For each of 13 palladium-doped crystals, the table shows the distance to the site's neighbours, density of states near the Fermi level and change in volume per atom. These figures were computed with r2SCAN, using VASP 6.6.1.

| crystal | crystal structure | defect | mean distance to neighbours (Å) | DOS within 0.4 eV of the Fermi level (states/eV per atom) | change in volume (%) |
|---|---|---|---|---|---|
| AuSb2 | Pa-3 | Pd-doped, cell of 24 atoms | 2.716 | 0.405 | −1.2 |
| Al3Ag | Cmmm | Pd-doped, cell of 32 atoms | 2.797 | 0.350 | −1.0 |
| Al5Ag | C2/m | Pd-doped, cell of 36 atoms | 2.800 | 0.319 | −0.9 |
| Cu3Au | Cu3Au type | Pd-doped, cell of 32 atoms | 2.617 | 0.264 | −0.8 |
| MgAu | CsCl type | Pd-doped, cell of 32 atoms | 2.802 | 0.259 | −0.7 |
| ZrAu2 | I4/mmm | Pd-doped, cell of 27 atoms | 2.896 | 0.472 | −0.5 |
| RuSn2 | I4/mcm | Pd-doped, cell of 24 atoms | 2.854 | 0.536 | 0.6 |
| AlRu | CsCl type | Pd-doped, cell of 32 atoms | 2.599 | 0.763 | 0.7 |
| Ni2Ge | P6_3/mmc | Pd-doped, cell of 36 atoms | 2.601 | 0.554 | 1.5 |
| YNiC2 | Amm2 | Pd-doped, cell of 32 atoms | 2.076 | 0.287 | 1.7 |
| NiAs2 | Pnnm | Pd-doped, cell of 24 atoms | 2.482 | 0.336 | 2.1 |
| CoNiSi4 | Pmmn | Pd-doped, cell of 24 atoms | 2.439 | 0.155 | 3.0 |
| CoNiSi2Ge2 | R3m | Pd-doped, cell of 24 atoms | 2.490 | 0.252 | 3.2 |

There is a broad trend in the table. A larger change in volume per atom tends to go with a smaller distance to the site's neighbours, though not in every case. Pd-doped ZrAu2 and Pd-doped AuSb2 go against this. Although Pd-doped ZrAu2 has the larger change in volume per atom of the two (−0.5 % and −1.2 %), its distance to the site's neighbours of 2.896 Å is larger than the 2.716 Å of Pd-doped AuSb2. The mean change in volume per atom is 2.3 % for the 5 crystals that contain nickel and −0.5 % for all others.